Calculations with PBE in CP2K gave the shear modulus, elastic constant C11, elastic constant C12 and formation energy for 8 crystals of space group Pm-3m, which are tabulated below.

```
crystal  shear modulus (GPa)  C11 (GPa)  C12 (GPa)  formation energy (eV/atom)
Sc3HfN4                173.7        453        105                      -2.062
ZrHf3N4                157.4        582        111                      -1.874
Hf3InN4                110.9        442        118                      -1.210
Li3AuO                  32.9         82         36                      -1.198
Sc3InN                  80.1        206         53                      -1.172
Sc3TlN                  78.6        207         53                      -1.104
Sc3PbC                  77.0        208         42                      -0.727
LuB6                    58.0        441         37                      -0.292
```

The extremes of the formation energy were -0.292 eV/atom for LuB6 and -2.062 eV/atom for Sc3HfN4. In general, a higher shear modulus went together with a lower formation energy, although not in every case. One deviation concerned Sc3TlN and Li3AuO. Although Sc3TlN had the higher shear modulus, with 78.6 GPa against 32.9 GPa, its formation energy (-1.104 eV/atom) was higher than that of Li3AuO (-1.198 eV/atom).